## Calculated values of distance to the site's neighbours and substitution energy for point defects in crystals that contain gallium

Here I collect 8 point defects in crystals that contain gallium and give their distance to the site's neighbours and substitution energy, each calculated with r2SCAN+D3(BJ) using GPAW 26.7.0.

```
crystal    crystal structure                      defect  mean distance to neighbours (Å)  substitution energy (eV)
GaTlTeSe                 R3m  Br-doped, cell of 28 atoms                            2.691                      0.56
Ga3InSe4                P3m1  Bi-doped, cell of 32 atoms                            2.687                      2.29
GaSe                   P-6m2  Sn-doped, cell of 32 atoms                            2.669                      1.88
Ga3Se2S                 P3m1  Bi-doped, cell of 36 atoms                            2.639                      2.66
Ga2TeSe                P-6m2  Sb-doped, cell of 32 atoms                            2.596                      1.37
Ga4TeSe2S               P3m1  Sb-doped, cell of 32 atoms                            2.595                      2.16
Ga2SeS                   R3m  As-doped, cell of 32 atoms                            2.396                      1.93
GaS                 P6_3/mmc  Al-doped, cell of 32 atoms                            2.338                     -0.53
```

In this table I see no clear relation between the substitution energy and the distance to the site's neighbours. The defects are neutral, and their energies are for atoms exchanged with the pure elements.